The table lists the minimum direct gaps of 10 crystals of three elements, calculated with PBE in FLEUR. Structures: relaxed with rev-vdW-DF2 before the calculations reported here. The mean atomic mass follows directly from the formula and is not a calculated value.

| crystal | mean atomic mass (u) | minimum direct gap (eV) |
|---|---|---|
| Ge8Se7S (Pm) | 72.87 | 0.914 |
| Sn2SeS (P2_1/m) | 87.11 | 0.831 |
| Sc2Ge2Te5 (P-3m1) | 97.02 | 0.770 |
| Sc2Ge2Se5 (P-3m1) | 70.00 | 0.767 |
| SrSnO2 (P4mm) | 59.58 | 1.306 |
| GeSnSe2 (Pmn2_1) | 87.32 | 0.813 |
| Sn4SeS3 (Pm) | 81.25 | 0.871 |
| Ge3SnBr8 (P-6m2) | 81.32 | 2.217 |
| Ge3SnS4 (Pm) | 58.10 | 1.199 |
| SnPbBr4 (C2/m) | 107.59 | 2.195 |

The largest minimum direct gap belongs to Ge3SnBr8, at 2.217 eV, and the smallest minimum direct gap to Sc2Ge2Se5, at 0.767 eV. Sorting by mean atomic mass does not sort the crystals by minimum direct gap in any clear way.